For 9 crystals that contain scandium, the formation energy and density of states near the Fermi level were calculated in GPAW 26.7.0 at the PBE level and are listed below. Mean atomic mass in the table comes from the chemical formula, not from the calculations.

| crystal | structure | formation energy (eV/atom) | mean atomic mass (u) | DOS within 0.2 eV of the Fermi level (states/eV per atom) |
|---|---|---|---|---|
| MgSc | CsCl type | -0.0392 | 34.6 | 1.22 |
| ScGe | Cmcm | -0.8317 | 58.8 | 0.52 |
| ScNbFe4 | F-43m | -0.2178 | 60.2 | 0.84 |
| ScTiBi2O6 | R3 | -2.1493 | 60.7 | 0.24 |
| Sc2ZnSn | P4/mmm | -0.4549 | 68.5 | 0.62 |
| ScNiAu2O4 | P-3m1 | -1.3233 | 70.2 | 0.31 |
| Li2ScNbRh4 | R-3m | -0.5447 | 70.4 | 0.49 |
| ScInAg2 | Heusler | -0.3270 | 93.9 | 0.41 |
| ScAuHg2 | Heusler | -0.3406 | 160.8 | 0.43 |

Where density of states near the Fermi level is higher, formation energy is usually higher too. Against the tendency, ScGe shows a higher density of states near the Fermi level than ScInAg2 (0.52 states/eV per atom vs. 0.41 states/eV per atom), while its formation energy is lower (-0.8317 eV/atom vs. -0.3270 eV/atom).